### The elastic constant C12, Young's modulus and lattice parameter a of crystals of space group I4/mmm that contain oxygen

For 6 crystals of space group I4/mmm that contain oxygen, the elastic constant C12, Young's modulus and lattice parameter a were calculated with r2SCAN using VASP and are given below.

\begin{tabular}{lrrr}
\hline
crystal & C12 (GPa) & Young's modulus (GPa) & a (Å) \\
\hline
Ca4P2O & 20.9 & 116.75 & 4.50 \\
Ca4As2O & 22.0 & 110.18 & 4.55 \\
Ca4Bi2O & 24.3 & 82.78 & 4.74 \\
Bi2TeO2 & 68.2 & 91.56 & 3.99 \\
Bi2SeO2 & 76.0 & 72.58 & 3.90 \\
InO & 109.5 & 73.43 & 3.92 \\
\hline
\end{tabular}

A higher Young's modulus mostly goes with a lower elastic constant C12. The trend does not hold for Bi2TeO2 and Ca4Bi2O. Although the Young's modulus of Bi2TeO2 is higher (91.56 GPa versus 82.78 GPa), its elastic constant C12, 68.2 GPa, is higher than that of Ca4Bi2O, 24.3 GPa. Among these crystals, the elastic constant C12 of InO is highest, at 109.5 GPa. That of Ca4P2O is lowest, at 20.9 GPa. The 3 crystals that contain calcium have a mean elastic constant C12 of 22.4 GPa, the others one of 84.6 GPa.